Calculated defect formation energy and maximum gap near the Fermi level, point defects in crystals that contain aluminium

This data set holds 15 point defects in crystals that contain aluminium with their defect formation energy and maximum gap near the Fermi level, all calculated with LDA using VASP 6.6.1.

\begin{tabular}{lrrrr}
\hline
crystal & crystal structure & defect & defect formation energy (eV) & max. gap near the Fermi level (eV) \\
\hline
ScAl5N6 & R3 & N vacancy (site 2 of 4), cell of 23 atoms & 5.5 & 1.582 \\
AlN & wurtzite & N-on-Al antisite, cell of 36 atoms & 13.0 & 1.653 \\
Al3Ga3Sb5P & P3m1 & Al vacancy (site 1 of 3), cell of 35 atoms & 3.1 & 0.481 \\
AlGa2InO6 & R3 & In-on-Ga antisite (site 2 of 2), cell of 40 atoms & 1.2 & 2.883 \\
ScAlInN3 & P3m1 & In vacancy, cell of 23 atoms & 4.5 & 1.698 \\
Al2GaInN4 & P-42m & Ga-on-In antisite, cell of 32 atoms & -1.5 & 2.170 \\
Al3GaO6 & R3 & O vacancy (site 1 of 2), cell of 39 atoms & 6.2 & 3.871 \\
AlGa4As5 & Cm & As vacancy (site 3 of 5), cell of 29 atoms & 3.7 & 0.384 \\
AlGaIn4N6 & P3m1 & N vacancy (site 4 of 6), cell of 35 atoms & 2.6 & 0.498 \\
AlBAs2 & R3m & As vacancy (next to 1 B), cell of 27 atoms & 1.5 & 0.513 \\
AlGaInAs3 & Pmm2 & In vacancy (site 1 of 2), cell of 23 atoms & 3.3 & 0.296 \\
AlGa2In2As5 & Cm & As vacancy (next to 3 Ga and 1 In), cell of 29 atoms & 2.8 & 0.205 \\
AlGaIn2O6 & P-6m2 & Ga-on-In antisite, cell of 30 atoms & -0.6 & 1.966 \\
AlGa2InS6 & R3 & Li interstitial, cell of 31 atoms & -1.2 & 1.063 \\
Ga3AlN4 & P3m1 & Al-on-Ga antisite (site 3 of 3), cell of 32 atoms & -1.8 & 2.648 \\
\hline
\end{tabular}

The highest defect formation energy in the table belonged to the N-on-Al antisite in AlN (13.0 eV), the lowest to the Al-on-Ga antisite in Ga3AlN4 (-1.8 eV). In this set, the defect formation energy did not follow the maximum gap near the Fermi level in any clear way. Of the crystals in the table, 11 contain gallium. Their mean defect formation energy was 1.6 eV, against 6.1 eV for the others. All defects were treated as neutral. Their energies refer to atoms exchanged with the pure elements.